Calculated effective hole mass, effective electron mass and formation energy for crystals of space group C2/m

Effective hole mass, effective electron mass and formation energy were calculated for 10 crystals of space group C2/m with r2SCAN+D3(BJ) in GPAW and are collected below. The mean atomic mass needs no calculation and is given from the formula.

| crystal | hole mass (mₑ) | electron mass (mₑ) | formation energy (eV/atom) | mean atomic mass (u) |
|---|---|---|---|---|
| Cd3Bi2S2Cl8 | 1.8 | 0.814 | -1.1085 | 74 |
| TiSn2S6 | 0.7 | 1.133 | -0.8818 | 53 |
| AlSe | 0.5 | 0.443 | -0.7558 | 53 |
| W2TeS3 | 0.8 | 0.558 | -0.7584 | 99 |
| Hf4TiSe10 | 0.2 | 0.624 | -1.5019 | 103 |
| GeSnSe2S2 | 0.5 | 0.450 | -0.3557 | 69 |
| Hf2SnS6 | 0.9 | 0.599 | -1.4356 | 74 |
| BiBr | 0.5 | 0.224 | -0.6730 | 144 |
| Zr4HfPtS12 | 0.9 | 0.741 | -1.6140 | 62 |
| BiSbTe2Se | 0.1 | 0.096 | -0.2650 | 133 |

Where the effective electron mass is larger, the formation energy is mostly lower. Counterexample: effective electron mass of TiSn2S6 is larger than that of Hf4TiSe10 (1.133 mₑ, 0.624 mₑ), yet the formation energy of TiSn2S6 is higher (-0.8818 eV/atom, -1.5019 eV/atom). Averaged over the 6 crystals that contain sulfur, the effective electron mass is 0.716 mₑ. Over the rest it is 0.347 mₑ. The largest effective electron mass belongs to TiSn2S6 (1.133 mₑ) and the smallest to BiSbTe2Se (0.096 mₑ).